## Films with (11-20) faces that contain selenium: ionisation energy, electron affinity and band gap

The following table brings together 11 films with (11-20) faces that contain selenium, with ionisation energy, electron affinity and band gap for each, as calculated with PBE+D3(BJ) in the program GPAW 26.7.0. The structures themselves were not optimized in this step but had already been relaxed with PBEsol.

| crystal | crystal structure | film | ionisation energy (eV) | electron affinity (eV) | band gap (eV) |
|---|---|---|---|---|---|
| BeCdSeS(11-20) | R3m | 7.7 Å | 6.1 | 3.7 | 2.4 |
| MgZnSe2(11-20) | R3m | 8.2 Å | 6.0 | 3.7 | 2.3 |
| Cd2SeS(11-20) | P3m1 | 4.2 Å | 6.0 | 3.5 | 2.5 |
| ZnCdSeS(11-20) | R3m | 8.0 Å | 5.8 | 4.0 | 1.9 |
| Zn2CdSe2S(11-20) | P3m1 | 10.1 Å | 5.7 | 4.0 | 1.7 |
| MgHg2SeS2(11-20) | P3m1 | 8.4 Å | 5.7 | 4.4 | 1.3 |
| ZnCdSe2(11-20) | R3m | 10.3 Å | 5.6 | 4.1 | 1.5 |
| ZnHgSe2(11-20) | P3m1 | 8.3 Å | 5.6 | 4.3 | 1.3 |
| InAgSe2(11-20) | P3m1 | 8.6 Å | 5.5 | 4.6 | 0.8 |
| ZnCdTeSe(11-20) | P3m1 | 8.5 Å | 5.4 | 3.8 | 1.6 |
| GaAgTeSe(11-20) | P3m1 | 5.8 Å | 5.3 | 4.3 | 1.0 |

Broadly speaking, a larger band gap goes hand in hand with a smaller electron affinity in this table. The comparison between ZnCdSeS(11-20) and ZnCdTeSe(11-20) breaks the pattern. The band gap is 1.9 eV for ZnCdSeS(11-20) and 1.6 eV for ZnCdTeSe(11-20), but the electron affinity of ZnCdSeS(11-20), 4.0 eV, is larger than the 3.8 eV found for ZnCdTeSe(11-20). A mean electron affinity of 3.9 eV for the 6 crystals that contain cadmium stands against 4.3 eV for all the others.